## Crystals of space group P-3m1 that contain sulfur: effective hole mass and band gap

For 8 crystals of space group P-3m1 that contain sulfur, we calculate the effective hole mass and band gap with PBE+D3(BJ), running the calculations in GPAW, and collect the results in the table below.

| crystal | hole mass (mₑ) | band gap (eV) |
|---|---|---|
| ZrSnSe2S2 | 0.5 | 0.340 |
| ZrHf3S8 | 0.6 | 0.771 |
| ZrSn4S10 | 1.0 | 0.922 |
| Sc2Zn2S5 | 1.0 | 1.195 |
| SiSn3S8 | 1.1 | 0.891 |
| Pd3P2S8 | 1.2 | 1.384 |
| TiSn4S10 | 1.3 | 0.428 |
| Mo2TeSe2S | 2.1 | 0.388 |

No crystal here has a band gap above that of Pd3P2S8, 1.384 eV, and none falls below that of ZrSnSe2S2, 0.340 eV. The effective hole mass and the band gap show no clear relation in this table.

Band gaps from PBE+D3(BJ) usually come out smaller than measured ones.